# Crystals that contain manganese: net spin moment per atom and band gap on the k-point mesh

We calculated net spin moment per atom and band gap on the k-point mesh for 14 crystals that contain manganese with r2SCAN, using VASP, and put the results in the table below. Before any of this, the crystal structures were relaxed using PBE+U. Zero stands for any gap under 0.1 eV.

| crystal | structure | net moment per atom (μB) | gap on the k-point mesh (eV) |
|---|---|---|---|
| Sr2MnNiO5 | Ima2 | 0.556 | 0.0 |
| MnCuHgF6 | P-31c | 0.444 | 0.0 |
| VMn2O5 | C2/c | 1.125 | 0.0 |
| Mn6CoSbO12 | P1 | 1.300 | 0.0 |
| KNa2MnO3 | Pnma | 0.572 | 0.5 |
| MnZnFe4O8 | F-43m | 1.071 | 0.6 |
| V4Mn2Ni3O18 | P-1 | 0.370 | 0.7 |
| Mn2Si2Pb2O9 | C222_1 | 0.533 | 0.8 |
| Ba2MnTeO6 | I4/mmm | 0.000 | 0.8 |
| Mn2HgF6 | P4_2/mnm | 0.000 | 0.9 |
| Lu2MnNiO6 | P2_1/c | 0.500 | 1.8 |
| Ta2Mn2Zn2O9 | P-3c1 | 0.000 | 2.0 |
| Mn2SbPO6 | Cmcm | 0.000 | 2.3 |
| MnTlSnF7 | Cmcm | 0.000 | 2.8 |

The 3 crystals that contain fluorine have a mean net spin moment per atom of 0.148 μB, the rest 0.548 μB. Band gap on the k-point mesh and net spin moment per atom mostly pull in opposite directions in this table.

MnZnFe4O8 and MnCuHgF6 don't follow the trend. The band gap on the k-point mesh of MnZnFe4O8 is 0.6 eV, that of MnCuHgF6 0.0 eV, yet MnZnFe4O8 has the larger net spin moment per atom: 1.071 μB against 0.444 μB. Likewise, for Lu2MnNiO6 and Ba2MnTeO6 the band gap on the k-point mesh is larger for Lu2MnNiO6 (1.8 eV vs. 0.8 eV), while the net spin moment per atom of Lu2MnNiO6 is larger, 0.500 μB against 0.000 μB.